## Minimum direct gaps in a set of crystals with the zinc-blende structure

Calculations with WC in Elk provide the minimum direct gaps of 9 crystals with the zinc-blende structure, which are given in the table below. All structures were first relaxed with r2SCAN, and the calculations were then performed on them. Of the quantities listed, only the mean atomic mass is obtained from the formula rather than from the calculations.

```
crystal  mean atomic mass (u)  minimum direct gap (eV)
ZnSe                       72                     1.13
SnC                        65                     0.69
AlAs                       51                     1.87
GaP                        50                     1.71
BAs                        43                     3.25
GeC                        42                     3.33
MgS                        28                     3.28
BP                         21                     3.40
SiC                        20                     4.48
```

A tendency can be seen in the table: a higher mean atomic mass mostly comes with a smaller minimum direct gap. Not every pair follows this pattern. For ZnSe the mean atomic mass is 72 u and for SnC it is 65 u, so ZnSe has the higher mean atomic mass, yet the minimum direct gap of ZnSe, 1.13 eV, is larger than the 0.69 eV of SnC. The minimum direct gap ranges from 0.69 eV for SnC to 4.48 eV for SiC. Consider the series SiC 4.48 eV, GeC 3.33 eV, SnC 0.69 eV. Only one element differs from step to step, each time the next one down its group, and the minimum direct gap becomes smaller at each step.